I computed the mean nearest-neighbour distance and longitudinal speed of sound for 10 crystals with the Heusler structure with PBEsol, using the unnamed plane-wave code, and collect the results in the following table.

| crystal | mean nearest-neighbour distance (Å) | longitudinal speed of sound (km/s) |
|---|---|---|
| Ac2ZnPb | 3.45 | 2.650 |
| LiTa2Mo | 2.74 | 4.335 |
| HfVMn2 | 2.58 | 5.323 |
| CoRu2Sn | 2.65 | 5.355 |
| Ti2PtMo | 2.69 | 5.639 |
| V2FeW | 2.55 | 6.124 |
| TaAlFe2 | 2.53 | 6.414 |
| LiAl2Rh | 2.59 | 6.492 |
| V2CrFe | 2.47 | 7.388 |
| LiCo2Si | 2.34 | 7.484 |

Crystals with a higher longitudinal speed of sound mostly have a smaller mean nearest-neighbour distance. One counterexample is Ti2PtMo compared with HfVMn2. Its longitudinal speed of sound is higher (5.639 km/s versus 5.323 km/s), while its mean nearest-neighbour distance is larger (2.69 Å versus 2.58 Å). The mean nearest-neighbour distance ranges from 2.34 Å for LiCo2Si up to 3.45 Å for Ac2ZnPb.